### Values of minimum direct gap and mean nearest-neighbour distance for crystals that contain zirconium

The following 10 crystals that contain zirconium are shown with minimum direct gap and mean nearest-neighbour distance. The calculations used PBEsol and were run in VASP 6.6.1. The mean atomic mass needs no calculation. The formula alone fixes it. Not all of these crystals may be possible to make. The calculations do not show this. Some are known only on paper.

```
crystal            minimum direct gap (eV)  mean nearest-neighbour distance (Å)  mean atomic mass (u)
ZrSiO4 (P2_1/m)                       4.28                                1.740                  30.6
CaZr2PbS6 (Pmm2)                      0.78                                2.509                  62.2
ZrHfSe4 (Pmmn)                        0.15                                2.660                  97.6
ZrTiS4 (P-4m2)                        0.28                                2.472                  44.6
BaZrS3 (P3m1)                         1.47                                2.659                  64.9
Zr3HfS8 (P-43m)                       0.86                                2.520                  59.1
Ca2ZrSnO6 (Pm)                        3.04                                2.091                  38.6
KZr2AlO6 (Amm2)                       3.57                                1.962                  34.5
ZrHfSn2O6 (Fm-3m)                     1.69                                2.221                  60.3
Zr2HfGeO8 (Pmm2)                      1.12                                2.008                  46.8
```

The mean nearest-neighbour distance is largest for ZrHfSe4 (2.660 Å) and smallest for ZrSiO4 (1.740 Å). A larger mean nearest-neighbour distance goes with a higher mean atomic mass in most cases here. Not every pair fits. For ZrTiS4 the mean nearest-neighbour distance is 2.472 Å, for ZrHfSn2O6 it is 2.221 Å, so ZrTiS4 has the larger mean nearest-neighbour distance. Its mean atomic mass, 44.6 u, is still lower than that of ZrHfSn2O6, 60.3 u. The mean nearest-neighbour distance of ZrHfSe4 (2.660 Å) is close to that of BaZrS3 (2.659 Å). The mean atomic mass, though, is 97.6 u for ZrHfSe4 and 64.9 u for BaZrS3.